**Computed formation energy, bulk modulus and maximum zone-centre phonon frequency without LO shift for a set of crystals that contain tantalum**

For 11 crystals that contain tantalum, the formation energy, bulk modulus and maximum zone-centre phonon frequency without LO shift were calculated with SevenNet-l3i5+D3(BJ), using SevenNet. The table collects the results.

```json
[
  {"crystal": "Sr3TaAl3Si2O14 (P321)", "formation energy (eV/atom)": -3.13, "bulk modulus (GPa)": 103.5, "max. phonon at Γ, no LO shift (cm⁻¹)": 968},
  {"crystal": "LiTaO3 (R3c)", "formation energy (eV/atom)": -2.76, "bulk modulus (GPa)": 128.1, "max. phonon at Γ, no LO shift (cm⁻¹)": 907},
  {"crystal": "Li2TaOF5 (P3_1)", "formation energy (eV/atom)": -3.13, "bulk modulus (GPa)": 56.0, "max. phonon at Γ, no LO shift (cm⁻¹)": 903},
  {"crystal": "Li2TaNbO6 (R-3)", "formation energy (eV/atom)": -2.61, "bulk modulus (GPa)": 142.0, "max. phonon at Γ, no LO shift (cm⁻¹)": 876},
  {"crystal": "ScTa2AlO8 (P2)", "formation energy (eV/atom)": -3.08, "bulk modulus (GPa)": 195.8, "max. phonon at Γ, no LO shift (cm⁻¹)": 821},
  {"crystal": "BaTa2O6 (Pbam)", "formation energy (eV/atom)": -3.04, "bulk modulus (GPa)": 128.2, "max. phonon at Γ, no LO shift (cm⁻¹)": 810},
  {"crystal": "LuYTa2O8 (C2)", "formation energy (eV/atom)": -3.32, "bulk modulus (GPa)": 159.1, "max. phonon at Γ, no LO shift (cm⁻¹)": 804},
  {"crystal": "K4TaSbO6 (P3)", "formation energy (eV/atom)": -1.97, "bulk modulus (GPa)": 42.8, "max. phonon at Γ, no LO shift (cm⁻¹)": 786},
  {"crystal": "LaTaSn2O6 (C2/m)", "formation energy (eV/atom)": -2.35, "bulk modulus (GPa)": 91.3, "max. phonon at Γ, no LO shift (cm⁻¹)": 740},
  {"crystal": "TaAlPb2O6 (P4/mmm)", "formation energy (eV/atom)": -2.27, "bulk modulus (GPa)": 179.2, "max. phonon at Γ, no LO shift (cm⁻¹)": 725},
  {"crystal": "ScTaS6 (Pm)", "formation energy (eV/atom)": -1.13, "bulk modulus (GPa)": 45.5, "max. phonon at Γ, no LO shift (cm⁻¹)": 538}
]
```

The maximum zone-centre phonon frequency without LO shift and the formation energy tend to move in opposite directions: a higher maximum zone-centre phonon frequency without LO shift usually comes with a lower formation energy. LiTaO3 and LuYTa2O8 go against the tendency. With 907 cm⁻¹ against 804 cm⁻¹, the maximum zone-centre phonon frequency without LO shift of LiTaO3 is higher, while its formation energy, -2.76 eV/atom, is higher than that of LuYTa2O8, -3.32 eV/atom. Among the 3 crystals that contain lithium, the mean maximum zone-centre phonon frequency without LO shift is 895 cm⁻¹. The other crystals give a mean of 774 cm⁻¹. The highest maximum zone-centre phonon frequency without LO shift belongs to Sr3TaAl3Si2O14 (968 cm⁻¹), the lowest maximum zone-centre phonon frequency without LO shift to ScTaS6 (538 cm⁻¹).